Films with (0001) faces: band gap and electron affinity

The table lists band gap and electron affinity for 9 films with (0001) faces, all calculated with PBEsol in VASP. All structures come from an earlier relaxation with PBE, a different method.

```
crystal        crystal structure                    film  band gap (eV)  electron affinity (eV)
Y2O3(0001)                  R-3c                  15.2 Å          2.414                     1.1
LiTaO3(0001)                 R-3                  19.3 Å          4.424                     2.3
ScInO3(0001)                 R-3                  19.4 Å          2.744                     3.4
Sc2O3(0001)                 R-3c                   7.2 Å          4.733                     3.5
Ge5S4O6(0001)                  –  10 Å, S at the surface          1.106                     4.4
Rh2O3(0001)                 R-3c                  18.7 Å          0.406                     4.6
Rh2S3(0001)                 R-3c                  10.6 Å          0.349                     4.9
Sn3N4(0001)               P6_3/m                   6.9 Å          0.237                     5.6
SnO2(0001)                P3_221                   6.4 Å          1.401                     6.6
```

- The electron affinity and the band gap tend to move in opposite directions: a crystal whose electron affinity is larger usually has a smaller band gap.
- Sc2O3(0001) runs against this: its electron affinity is larger than that of Y2O3(0001) (3.5 eV against 1.1 eV), yet its band gap, 4.733 eV, is larger than the 2.414 eV of Y2O3(0001).
- Sc2O3(0001) shows the largest band gap here (4.733 eV), Sn3N4(0001) the smallest (0.237 eV).